## Results for crystals of three elements: band gaps

For 8 crystals of three elements, the band gaps were calculated with r2SCAN+D4, using the unnamed code. The results are collected in the following table. The calculations started from structures that had already been relaxed with PBE. The mean atomic mass was derived from the formula of each crystal rather than from the calculations.

```
crystal    structure  mean atomic mass (u)  band gap (eV)
InCuO2      P6_3/mmc                    53          0.490
In3Sb2As       I-4m2                   110          0.000
Ga5In3Sb8         Pm                   104          0.000
Zn2CdO3       Cmc2_1                    49          0.661
GaInO3           R3c                    47          2.093
Ag3AsSe3         R3c                    91          1.029
CdSO4         Pmn2_1                    35          3.722
Ga3InO6           R3                    42          2.511
```

The mean atomic mass and the band gap largely ran against each other: a higher mean atomic mass usually came with a smaller band gap. This did not hold for Ag3AsSe3 and InCuO2. The mean atomic mass of Ag3AsSe3 was higher (91 u against 53 u), while its band gap was larger (1.029 eV against 0.490 eV).